### Crystals of space group Pna2_1: density, mean nearest-neighbour distance, lattice parameter c and band gap

This entry covers 12 crystals of space group Pna2_1. Their density, mean nearest-neighbour distance, lattice parameter c and band gap were calculated with PBEsol, using GPAW.

```json
[
  {"crystal": "BeSiN2", "density (g/cm³)": 3.206, "mean nearest-neighbour distance (Å)": 1.75, "c (Å)": 4.6906, "band gap (eV)": 4.947},
  {"crystal": "MgSiN2", "density (g/cm³)": 3.115, "mean nearest-neighbour distance (Å)": 1.83, "c (Å)": 5.0029, "band gap (eV)": 4.074},
  {"crystal": "SiO2", "density (g/cm³)": 2.224, "mean nearest-neighbour distance (Å)": 1.63, "c (Å)": 5.0302, "band gap (eV)": 5.654},
  {"crystal": "InAlN2", "density (g/cm³)": 5.542, "mean nearest-neighbour distance (Å)": 1.96, "c (Å)": 5.3650, "band gap (eV)": 1.593},
  {"crystal": "CsAlSiO4", "density (g/cm³)": 3.642, "mean nearest-neighbour distance (Å)": 1.85, "c (Å)": 5.4236, "band gap (eV)": 4.639},
  {"crystal": "AlAgO2", "density (g/cm³)": 5.471, "mean nearest-neighbour distance (Å)": 1.90, "c (Å)": 5.4679, "band gap (eV)": 0.738},
  {"crystal": "ZnCl2", "density (g/cm³)": 3.031, "mean nearest-neighbour distance (Å)": 2.26, "c (Å)": 6.0834, "band gap (eV)": 3.997},
  {"crystal": "LiGaS2", "density (g/cm³)": 2.898, "mean nearest-neighbour distance (Å)": 2.32, "c (Å)": 6.2448, "band gap (eV)": 2.943},
  {"crystal": "MgSiP2", "density (g/cm³)": 2.273, "mean nearest-neighbour distance (Å)": 2.31, "c (Å)": 6.3288, "band gap (eV)": 1.724},
  {"crystal": "MgSiAs2", "density (g/cm³)": 3.571, "mean nearest-neighbour distance (Å)": 2.41, "c (Å)": 6.5981, "band gap (eV)": 1.341},
  {"crystal": "MgGeAs2", "density (g/cm³)": 4.138, "mean nearest-neighbour distance (Å)": 2.47, "c (Å)": 6.7287, "band gap (eV)": 0.791},
  {"crystal": "MgSiSb2", "density (g/cm³)": 4.120, "mean nearest-neighbour distance (Å)": 2.62, "c (Å)": 7.1706, "band gap (eV)": 0.716}
]
```

The lattice parameter c and the mean nearest-neighbour distance tend to rise together. Some crystals do not follow this. SiO2 and BeSiN2 do not fit the tendency. The lattice parameter c is 5.0302 Å for SiO2 and 4.6906 Å for BeSiN2. The mean nearest-neighbour distance is 1.63 Å for SiO2 and 1.75 Å for BeSiN2, so the mean nearest-neighbour distance of SiO2 is smaller. Of all entries, MgSiSb2 shows the largest lattice parameter c (7.1706 Å). The smallest lattice parameter c belongs to BeSiN2 (4.6906 Å).